Calculations with SCAN, performed in VASP, provide the band gaps of the 8 crystals that contain bromine tabulated below. Prior to these calculations, the structures had been relaxed with PBE. No calculation is involved in the mean atomic mass, which is fixed by the chemical formula.

```
crystal             mean atomic mass (u)  band gap (eV)
TlBr (CsCl type)                     142          2.376
Au2BrCl (I4_1md)                     127          2.147
InTlAsBr (Fmmm)                      119          0.000
CsBr (CsCl type)                     106          4.926
Sn8Sb4BrCl3 (R-3m)                   101          0.000
PdPtBr8 (Imm2)                        94          0.000
CsKBr2 (R-3m)                         83          4.752
K2SeBr6 (Fm-3m)                       71          1.901
```

For the crystals considered here, the mean atomic mass and the band gap vary largely independently of each other.